### Calculated formation energy and net spin moment per atom of crystals of two elements

Listed here are 14 crystals of two elements together with their formation energy and net spin moment per atom. The calculations used PBE as implemented in SIESTA. Unlike the other columns, the mean atomic mass needs no calculation beyond the formula.

| crystal | structure | formation energy (eV/atom) | net moment per atom (μB) | mean atomic mass (u) |
|---|---|---|---|---|
| MnO2 | P4_2nm | −1.7614 | 0.0 | 28.98 |
| Ni2O3 | R-3c | −0.7983 | 0.2 | 33.08 |
| NiPt | P4/mmm | −0.0939 | 0.6 | 126.89 |
| Ni5Pt | P2/m | −0.0190 | 0.6 | 81.42 |
| CoF3 | ReO3 type | −1.7632 | 0.9 | 28.98 |
| CoAg | WC type | 0.4859 | 0.9 | 83.40 |
| Fe4B3 | C2/c | −0.3328 | 1.0 | 36.54 |
| CoPt | R-3m | −0.0163 | 1.1 | 127.01 |
| FeNi3 | R-3m | −0.0169 | 1.1 | 57.98 |
| FeNi3 | C2/m | −0.0381 | 1.2 | 57.98 |
| FeNi3 | I4/mmm | −0.0811 | 1.2 | 57.98 |
| Co11Ru | Pmm2 | 0.0535 | 1.5 | 62.44 |
| Fe5Ni | Cmmm | −0.0135 | 2.3 | 56.32 |
| Fe7Co | C2/m | −0.0248 | 2.3 | 56.23 |

The formation energy is highest for CoAg and lowest for CoF3, at 0.4859 eV/atom and −1.7632 eV/atom respectively. On the whole, mean atomic mass follows formation energy: where the formation energy is higher, the mean atomic mass tends to be higher. Compare Fe5Ni with NiPt. Fe5Ni has the higher formation energy, −0.0135 eV/atom against −0.0939 eV/atom, and still its mean atomic mass of 56.32 u is lower than the 126.89 u of NiPt.